# Crystals of space group I4_1/a that contain oxygen, calculated lattice parameter c, volume per atom and band gap

For 8 crystals of space group I4_1/a that contain oxygen, unnamed-code calculations at the r2SCAN+SOC level give the lattice parameter c, volume per atom and band gap shown below.

| crystal | c (Å) | volume per atom (Å³) | band gap (eV) |
|---|---|---|---|
| BaMoO4 | 12.75 | 16.76 | 4.50 |
| MoPbO4 | 12.05 | 14.93 | 2.84 |
| SrMoO4 | 11.98 | 14.62 | 4.16 |
| AgTcO4 | 11.59 | 13.51 | 1.67 |
| CaMoO4 | 11.38 | 12.95 | 3.80 |
| ZrHfO4 | 10.43 | 11.19 | 4.87 |
| HfTiO4 | 10.42 | 10.61 | 3.70 |
| HfGeO4 | 10.52 | 10.32 | 4.99 |

A larger lattice parameter c tends to go with a larger volume per atom. Compare HfGeO4 with ZrHfO4. With 10.52 Å, HfGeO4 has the larger lattice parameter c (against 10.43 Å), yet its volume per atom of 10.32 Å³ is smaller than the 11.19 Å³ of ZrHfO4.